This section reports calculated values of the maximum shift of a host atom and gap between filled and empty levels for 15 point defects in crystals that contain caesium. All calculations were carried out in the unnamed plane-wave code at the PBEsol level.

```
crystal,crystal structure,defect,max. shift of a host atom (Å),gap between filled and empty levels (eV)
CsIO3,R3m,"I interstitial, cell of 36 atoms",2.02,0.7
CsCN,Amm2,"C interstitial, cell of 37 atoms",1.03,2.6
CsGdCdTe3,Cmcm,"Te vacancy (3-fold site), cell of 35 atoms",0.78,0.5
CsCuC2,P4_2/mmc,"C vacancy, cell of 31 atoms",0.59,1.0
Cs3Rb3IBr2Cl3,Cmm2,"Cs vacancy (next to 2 Br, 4 Cl, 4 Cs, 2 I and 2 Rb), cell of 35 atoms",0.56,0.0
CsAg2I3,Cmcm,"I-on-Ag antisite, cell of 24 atoms",0.51,1.4
CsMnSb,P4/nmm,"Sb vacancy, cell of 23 atoms",0.33,0.0
CsCaBr3,P6_3/mmc,"Br vacancy, cell of 29 atoms",0.31,0.4
Cs2LiGaF6,P-3m1,"F vacancy, cell of 29 atoms",0.29,0.8
CsKTl2O2,P-1,"K vacancy, cell of 35 atoms",0.27,0.0
Cs2PtI6,Fm-3m,"Pt interstitial, cell of 37 atoms",0.24,0.0
Cs5RbCl6,P-3m1,"Cs vacancy (site 1 of 3), cell of 35 atoms",0.20,0.0
CsVBr3,P6_3/mmc,"Br vacancy, cell of 29 atoms",0.10,0.2
Cs3RbF4,Pm-3m,"F vacancy (next to 6 Cs), cell of 31 atoms",0.08,0.0
Cs2AlAgCl6,Fm-3m,"Cs vacancy, cell of 39 atoms",0.08,0.0
```

As a rule, though not without exceptions, a larger maximum shift of a host atom is accompanied by a larger gap between filled and empty levels. A counterexample is provided by the Cs vacancy in Cs3Rb3IBr2Cl3 and the F vacancy in Cs2LiGaF6. The former has the larger maximum shift of a host atom, 0.56 Å as opposed to 0.29 Å, but the smaller gap between filled and empty levels, 0.0 eV as opposed to 0.8 eV. The comparison between the Sb vacancy in CsMnSb and the Br vacancy in CsVBr3 yields an additional exception, since the Sb vacancy in CsMnSb combines the larger maximum shift of a host atom (0.33 Å versus 0.10 Å) with a gap between filled and empty levels that is smaller than that of the Br vacancy in CsVBr3 (0.0 eV versus 0.2 eV).